### Crystals that contain oxygen: calculated effective electron mass, band gap and maximum atomic spin moment

The table below lists the effective electron mass, band gap and maximum atomic spin moment of 9 crystals that contain oxygen, as calculated with PBE+U in VASP 6.6.1. The calculations were performed on structures that had been relaxed beforehand with PBE. The values of mean atomic mass were taken from the formulas and are not outputs of the calculations.

| crystal | structure | electron mass (mₑ) | mean atomic mass (u) | band gap (eV) | max. spin moment of an atom (μB) |
|---|---|---|---|---|---|
| MnH4BrClO2 | Cm | 0.39 | 22.9 | 3.6 | 4.647 |
| GdGaO3 | R3c | 0.42 | 55.0 | 3.4 | 6.844 |
| ZrTiMn2O6 | R3 | 2.62 | 34.5 | 2.8 | 4.616 |
| HfTiMn2O6 | R3 | 2.44 | 43.2 | 2.8 | 4.620 |
| Rb3KNiHgO4 | Amm2 | 0.68 | 61.9 | 2.2 | 1.544 |
| TiMn2SnO6 | R3 | 0.49 | 37.2 | 1.9 | 4.619 |
| Co7AgO8 | R-3m | 0.76 | 40.5 | 1.7 | 2.655 |
| MgCoO2 | Pmn2_1 | 0.29 | 28.8 | 1.6 | 2.720 |
| ZrHf2VO8 | Pmm2 | 0.83 | 52.3 | 0.4 | 1.074 |

The largest maximum atomic spin moment in the table belongs to GdGaO3 (6.844 μB). The smallest belongs to ZrHf2VO8 (1.074 μB). As a rule, though not without exceptions, the crystals with the larger maximum atomic spin moment are also those with the larger band gap. This does not hold for MgCoO2 and Rb3KNiHgO4. The maximum atomic spin moment is 2.720 μB for MgCoO2 and 1.544 μB for Rb3KNiHgO4, whereas the band gap is 1.6 eV for MgCoO2 and 2.2 eV for Rb3KNiHgO4, so that the band gap of MgCoO2 is smaller.